Minimum optical phonon frequency, longitudinal speed of sound and bulk modulus for a set of crystals of space group R3 that contain nitrogen

Below are 9 crystals of space group R3 that contain nitrogen. Their minimum optical phonon frequency, longitudinal speed of sound and bulk modulus were calculated using SevenNet-l3i5 as implemented in SevenNet 0.13.0.

```
crystal   min. optical phonon at Γ (cm⁻¹)  longitudinal speed of sound (km/s)  bulk modulus (GPa)
Si3Ge3N8                            162.8                                8.95               211.8
GaIn5N6                              89.2                                5.59               132.2
ScAl5N6                             182.8                                9.66               180.2
Zr3Si3N8                            118.5                                7.30               153.9
Al5GaN6                             197.7                                9.59               191.6
ScIn5N6                              84.5                                5.53               126.0
Hf3Si3N8                             81.5                                5.79               156.7
Si3Pb3N8                             62.3                                5.14               143.3
Sc2AlN3                             146.2                                8.24               154.3
```

On the whole, the longitudinal speed of sound is higher where the minimum optical phonon frequency is higher. Not every pair fits. GaIn5N6 has a minimum optical phonon frequency of 89.2 cm⁻¹ and Hf3Si3N8 one of 81.5 cm⁻¹, yet the longitudinal speed of sound of GaIn5N6 (5.59 km/s) is lower than that of Hf3Si3N8 (5.79 km/s).